**Calculated ionisation energy and band gap for films that contain indium**

GPAW calculations at the LDA level provide the ionisation energy and band gap listed here for 10 films that contain indium.

```json
[
  {"crystal": "InHO2(100)", "crystal structure": "Pmn2_1", "film": "9.8 Å", "ionisation energy (eV)": 6.8, "band gap (eV)": 1.8},
  {"crystal": "AlInO3(11-20)", "crystal structure": "R3c", "film": "5.1 Å", "ionisation energy (eV)": 6.7, "band gap (eV)": 1.7},
  {"crystal": "AgInTe2(110)", "crystal structure": "I-42d", "film": "4.5 Å", "ionisation energy (eV)": 5.6, "band gap (eV)": 1.5},
  {"crystal": "InP(110)", "crystal structure": "–", "film": "12 Å, P at the surface", "ionisation energy (eV)": 5.3, "band gap (eV)": 1.0},
  {"crystal": "GaIn2AsP2(010)", "crystal structure": "Imm2", "film": "6.1 Å", "ionisation energy (eV)": 5.0, "band gap (eV)": 0.4},
  {"crystal": "InCuO2(11-20)", "crystal structure": "P6_3/mmc", "film": "4.9 Å", "ionisation energy (eV)": 4.9, "band gap (eV)": 0.3},
  {"crystal": "AlIn2Sb3(11-20)", "crystal structure": "P3m1", "film": "9.0 Å", "ionisation energy (eV)": 4.9, "band gap (eV)": 0.7},
  {"crystal": "GaInSb2(11-20)", "crystal structure": "R3m", "film": "8.9 Å", "ionisation energy (eV)": 4.8, "band gap (eV)": 0.6},
  {"crystal": "InSb(110)", "crystal structure": "zinc blende", "film": "11.4 Å", "ionisation energy (eV)": 4.7, "band gap (eV)": 0.5},
  {"crystal": "Sc2AlIn3N6(010)", "crystal structure": "C2/m", "film": "14.3 Å", "ionisation energy (eV)": 4.3, "band gap (eV)": 0.6}
]
```

As a rule, a larger band gap goes with a higher ionisation energy in this table, though not in every case. Compared with InCuO2(11-20), Sc2AlIn3N6(010) has the larger band gap (0.6 eV against 0.3 eV), yet its ionisation energy, at 4.3 eV against 4.9 eV, is lower. The 3 crystals that contain oxygen have a mean ionisation energy of 6.1 eV, the others one of 4.9 eV. Ionisation energy ranges from 4.3 eV for Sc2AlIn3N6(010) to 6.8 eV for InHO2(100).